**Fermi velocity and volume per atom of crystals of the CsCl type**

The Fermi velocity and volume per atom shown below were not measured but calculated, with r2SCAN in VASP 6.6.1, for 8 crystals of the CsCl type.

| crystal | mean Fermi velocity (×10⁵ m/s) | volume per atom (Å³) |
|---|---|---|
| HfW | 5.2 | 18.3 |
| CoMo | 5.1 | 13.5 |
| ZrPd | 5.2 | 18.6 |
| ZrNi | 4.6 | 16.3 |
| InAg | 12.5 | 20.7 |
| TiW | 4.6 | 15.9 |
| LiHg | 12.5 | 17.8 |
| ZrPt | 5.7 | 18.7 |

Reading down the column, we find that the volume per atom is largest for InAg, at 20.7 Å³, and smallest for CoMo, at 13.5 Å³. The volume per atom and the Fermi velocity generally go up together here: where the volume per atom is larger, the Fermi velocity is usually higher too. An exception can be found in ZrPd and LiHg. With 18.6 Å³, ZrPd has a larger volume per atom than LiHg with 17.8 Å³, yet its Fermi velocity (5.2 ×10⁵ m/s) is lower than the Fermi velocity of LiHg (12.5 ×10⁵ m/s).